Calculations with PBE0@PBE in GPAW 26.7.0 give the band gaps for the 7 crystals that contain oxygen in the table below. Before these calculations, the structures were relaxed with a different method, PBEsol. Unlike the other columns, the mean atomic mass needs no calculation of this kind, since the formula alone fixes it.

| crystal | structure | band gap (eV) | mean atomic mass (u) |
|---|---|---|---|
| Cs2HgO2 | I4/mmm | 4.427 | 99.7 |
| Na2TaNbO6 | Fm-3m | 4.469 | 41.6 |
| RbKO | P4/nmm | 3.719 | 46.9 |
| BaSrZr2O6 | Pmm2 | 5.846 | 50.3 |
| Rb2Sn2Pb2O7 | P-3 | 4.618 | 71.9 |
| Mg2SnSe2O2 | Cm | 1.832 | 51.0 |
| HfO2 | fluorite | 6.356 | 70.2 |

- The band gap is largest for HfO2, at 6.356 eV, and smallest for Mg2SnSe2O2, at 1.832 eV.
- In this table, the band gap and the mean atomic mass show no clear relation to each other.
- Cs2HgO2 and Na2TaNbO6 have nearly the same band gap, 4.427 eV and 4.469 eV, but clearly different mean atomic masses: 99.7 u and 41.6 u.